**Results for crystals of space group R3, shear modulus, bulk modulus and longitudinal speed of sound**

Calculated shear modulus, bulk modulus and longitudinal speed of sound are given for 11 crystals of space group R3. The calculations were done with PET-OMat-S in UPET. The mean atomic mass is not a result of the calculations. It follows from the formula.

| crystal | shear modulus (GPa) | mean atomic mass (u) | bulk modulus (GPa) | longitudinal speed of sound (km/s) |
|---|---|---|---|---|
| Al2CoNiO6 | 109 | 26.8 | 201 | 8.4 |
| Al9CoNi5 | 82 | 39.7 | 133 | 7.1 |
| Mg2GeSnO6 | 81 | 33.6 | 148 | 7.1 |
| Al9Co4Ni2 | 76 | 39.7 | 134 | 7.0 |
| NbV3W2C3 | 118 | 72.2 | 247 | 6.4 |
| Li2HfMoO6 | 73 | 38.4 | 113 | 6.0 |
| Zr3Ge3N8 | 52 | 43.1 | 116 | 5.9 |
| Li2TiWO6 | 35 | 34.2 | 85 | 5.0 |
| Ca3SiGe5 | 34 | 56.8 | 52 | 4.9 |
| Al4NiAg3 | 12 | 61.3 | 102 | 4.3 |
| LaTiBi2O6 | 26 | 70.1 | 88 | 4.0 |

Of all entries, the bulk modulus of NbV3W2C3 is highest (247 GPa). That of Ca3SiGe5 is lowest (52 GPa). Crystals with a higher shear modulus mostly have a higher bulk modulus as well. This is a tendency, not a strict rule. Against this tendency, the bulk modulus of Li2TiWO6 (85 GPa) is lower than that of Al4NiAg3 (102 GPa), although Li2TiWO6 has a higher shear modulus (35 GPa against 12 GPa).

Calculations of this kind do not show whether all of these crystals can be made. Some of them exist only on paper.